Calculated band gap and effective electron mass for crystals of space group R3

For 6 crystals of space group R3, the table gives the band gap and effective electron mass. These values come from calculations with RPBE, carried out in Quantum ESPRESSO 7.5. The structures used here were not relaxed with the same method. They had been relaxed earlier with PBE. Unlike the other columns, the mean atomic mass needs no calculation beyond the chemical formula.

```
crystal    band gap (eV)  electron mass (mₑ)  mean atomic mass (u)
MgZnSi2O6            4.5                0.38                 24.18
Al3InO6              3.6                0.36                 29.18
Si3Ge3N8             3.0                0.34                 29.59
KNaTaNbO6            2.4                0.61                 43.19
AlIn3O6              1.7                0.21                 46.74
Li2NbBiO6            1.4                0.78                 41.18
```

We see no systematic link between the effective electron mass and the band gap among these crystals.